Crystals that contain magnesium and their density and volume per atom

Listed here are 9 crystals that contain magnesium with their density and volume per atom, calculated with PBEsol in VASP.

| crystal | structure | density (g/cm³) | volume per atom (Å³) |
|---|---|---|---|
| MgCu2 | cubic Laves | 6.00 | 13.96 |
| MgTlBr5 | P4/mmm | 5.49 | 27.14 |
| MgI2 | fluorite | 4.53 | 33.95 |
| K2MgZnF6 | P1 | 3.60 | 13.00 |
| MgO | NiAs type | 3.54 | 9.46 |
| MgO | P6_3mc | 2.81 | 11.92 |
| CsMg3 | Pmm2 | 2.38 | 35.96 |
| Li3Mg5 | I4/mmm | 1.43 | 20.68 |
| MgH2 | P-1 | 1.30 | 11.21 |

At 35.96 Å³, the volume per atom of CsMg3 is the largest in the set. The volume per atom of MgO (NiAs type) is the smallest, at 9.46 Å³. We find no clear link between the density and the volume per atom here. Density is the mean atomic mass divided by the volume per atom. With mass in u and volume in Å³, multiplying by 1.6605 gives g/cm³.